The table below gives the ionisation energy, electron affinity and minimum direct gap of 10 films that contain nitrogen. All values come from MS2 calculations carried out in VASP. Before these calculations, we relax the crystal structures with PBEsol.

| crystal | crystal structure | film | ionisation energy (eV) | electron affinity (eV) | minimum direct gap (eV) |
|---|---|---|---|---|---|
| ScAlN2(10-10) | R-3m | 5.3 Å | 4.477 | 4.0 | 0.56 |
| Ge15Sb2N18(0001) | – | 8 Å, Sb at the surface | 5.279 | 4.4 | 0.84 |
| Sc3AlInN5(110) | I4mm | 4.5 Å | 3.818 | 2.9 | 0.89 |
| BC2N(110) | P222_1 | 7.7 Å | 5.261 | 4.4 | 0.90 |
| Al2GaP2N(11-20) | P3m1 | 5.5 Å | 5.511 | 4.6 | 0.97 |
| Ge3N4(0001) | – | 8 Å, N at the surface | 6.121 | 5.1 | 0.99 |
| BN(110) | zinc blende | 3.8 Å | 6.388 | 5.5 | 1.05 |
| TaNO(100) | C2/m | 6.2 Å | 7.478 | 4.9 | 2.58 |
| AlGaPN(11-20) | P3m1 | 3.5 Å | 5.707 | 3.1 | 2.64 |
| B4PN3(010) | Cm | 5.4 Å | 5.859 | 2.8 | 3.03 |

The minimum direct gap and the ionisation energy largely move together: where the minimum direct gap is larger, the ionisation energy is usually higher too. AlGaPN(11-20) and Ge3N4(0001) depart from the trend. With a minimum direct gap of 2.64 eV, AlGaPN(11-20) exceeds Ge3N4(0001) (0.99 eV), yet the ionisation energy of AlGaPN(11-20), 5.707 eV, is lower than that of Ge3N4(0001), 6.121 eV. The tendency fails again for B4PN3(010) and BN(110). B4PN3(010) has the larger minimum direct gap, 3.03 eV against 1.05 eV, while its ionisation energy of 5.859 eV remains lower than the 6.388 eV we find for BN(110).